# Calculated formation energy and volume per atom of crystals that contain oxygen

The following table gives calculated values of the formation energy and volume per atom for 9 crystals that contain oxygen. All calculations were carried out with PBEsol in GPAW.

| crystal | formation energy (eV/atom) | volume per atom (Å³) |
|---|---|---|
| Cu2GeO4 (I4_1/amd) | −0.95 | 10.97 |
| MnFeRuBiO6 (R3) | −1.14 | 11.30 |
| MgTiIn2O6 (P4/mmm) | −1.70 | 11.43 |
| GaInO3 (P6_3/mmc) | −1.78 | 11.75 |
| Ba2PbO4 (I4/mmm) | −2.06 | 17.54 |
| Mg2HfTiO6 (P4/mmm) | −2.57 | 12.29 |
| BaSrWMoO8 (I-4) | −2.64 | 15.45 |
| Sr2HfSnO6 (Fm-3m) | −2.85 | 13.61 |
| YHf2InO7 (C2) | −3.00 | 15.47 |

The largest volume per atom in the table was that of Ba2PbO4, 17.54 Å³, and the smallest was that of Cu2GeO4, 10.97 Å³. Where the formation energy was higher, the volume per atom was mostly smaller. One exception was Ba2PbO4: its formation energy was higher than that of Sr2HfSnO6 (−2.06 eV/atom against −2.85 eV/atom), yet its volume per atom, 17.54 Å³, was larger than the 13.61 Å³ of Sr2HfSnO6.